### Bulk modulus, Young's modulus and formation energy across crystals that contain palladium

For 13 crystals that contain palladium I calculated the bulk modulus, Young's modulus and formation energy with PET-MAD-S 1.6, using UPET 0.3.1, and collected the results below. Calculations like these don't tell us whether all of these crystals can actually be made. Some of them exist only on paper.

| crystal | bulk modulus (GPa) | Young's modulus (GPa) | formation energy (eV/atom) |
|---|---|---|---|
| Li2Pd2PtSN8 (C2/m) | 125.87 | 144 | 0.7803 |
| Zn2PdRu (Pmm2) | 161.11 | 156 | -0.1423 |
| PdSn2Pb2 (P2/c) | 48.11 | 40 | -0.1506 |
| TlAuPd2 (Pm-3m) | 121.34 | 42 | -0.1799 |
| ZnAl6Pd (Pmmm) | 94.44 | 114 | -0.2019 |
| Zn2Cd4PdPt (Pmm2) | 95.40 | 61 | -0.2242 |
| InPd7 (Fm-3m) | 156.17 | 116 | -0.2458 |
| PdAsBr (P2_12_12_1) | 49.94 | 39 | -0.2611 |
| TaNbPd2 (Pccm) | 186.45 | 128 | -0.3569 |
| VPdPt (Pmmm) | 203.72 | 236 | -0.4438 |
| LiIn2Pd (Heusler) | 71.53 | 79 | -0.5215 |
| Pd6Si2Ge (P-6) | 164.25 | 115 | -0.6444 |
| CsRbPdCl6 (F-43m) | 11.92 | 18 | -1.4473 |

- Young's modulus and formation energy show no clear connection in this set of crystals.
- Li2Pd2PtSN8 has the highest formation energy in the table at 0.7803 eV/atom, and CsRbPdCl6 the lowest at -1.4473 eV/atom.
- Mean formation energy: 0.0374 eV/atom for the 3 crystals that contain platinum, -0.4152 eV/atom for all others.